The following table contains minimum direct gaps for 14 crystals that contain selenium. The values were calculated with CP2K at the PBE level. The calculations were performed on structures previously relaxed at the PBE+D3(BJ) level. Unlike the other values, the mean atomic mass follows from the chemical formula.

```
crystal            mean atomic mass (u)  minimum direct gap (eV)
W3MoSe2S6 (P3m1)                  83.15                    1.087
MoSe2 (P6_3/mmc)                  84.63                    1.475
ZrHf3Se4S4 (P3m1)                 89.23                    0.668
WSeS (P3m1)                       98.29                    0.618
Y2TeSeO (R3m)                     80.08                    1.032
Zr2SeS3 (P3m1)                    59.60                    0.974
ZrPtSe2S2 (Pm)                    84.73                    0.647
Mo2TeSe3 (P3m1)                   92.74                    1.115
Hf2SnSe3S3 (Cm)                   89.86                    0.805
PtSn2Se4S2 (Cm)                   90.28                    0.943
W2Mo2Se7S (P3m1)                  95.37                    0.777
WMoTe2Se2 (P3m1)                 115.49                    1.176
HfSeS (P2/m)                      96.51                    0.698
W3MoSe5S3 (P3m1)                  94.88                    1.247
```

The mean atomic mass and the minimum direct gap do not appear to be related in any clear way here. The minimum direct gap is 1.087 eV for W3MoSe2S6 and 0.647 eV for ZrPtSe2S2, a clear difference, even though the mean atomic mass is almost the same (83.15 u and 84.73 u). A mean minimum direct gap of 0.846 eV is found for the 10 crystals that contain sulfur, compared with 1.200 eV for the remainder. Among the crystals listed, MoSe2 has the largest minimum direct gap, at 1.475 eV, and WSeS the smallest, at 0.618 eV.